On the band gap, minimum optical phonon frequency and density of states near the Fermi level of crystals that contain sodium

For 6 crystals that contain sodium we list here the band gap, minimum optical phonon frequency and density of states near the Fermi level, which were obtained from calculations with PBE, carried out in GPAW.

\begin{tabular}{lrrr}
\hline
crystal & band gap (eV) & min. optical phonon at Γ (cm⁻¹) & DOS within 0.2 eV of the Fermi level (states/eV per atom) \\
\hline
Na2InSn (P6\_3/mmc) & 0.000 & -40.8 & 0.51 \\
NaAs (P4/mmm) & 0.000 & 128.8 & 0.36 \\
NaScPd2 (P4/mmm) & 0.000 & 84.3 & 0.36 \\
NaHg2 (P6/mmm) & 0.000 & 21.4 & 0.35 \\
Na2InTl (F-43m) & 0.000 & 74.7 & 0.31 \\
NaAu2 (cubic Laves) & 0.000 & 53.3 & 0.25 \\
\hline
\end{tabular}

No clear connection between the minimum optical phonon frequency and the density of states near the Fermi level can be made out in this table. The highest minimum optical phonon frequency in the table belongs to NaAs and the lowest to Na2InSn, the two values being 128.8 cm⁻¹ and −40.8 cm⁻¹.

Negative values in the phonon table are to be read as imaginary frequencies, which signal that the structure in this form does not correspond to a stable arrangement.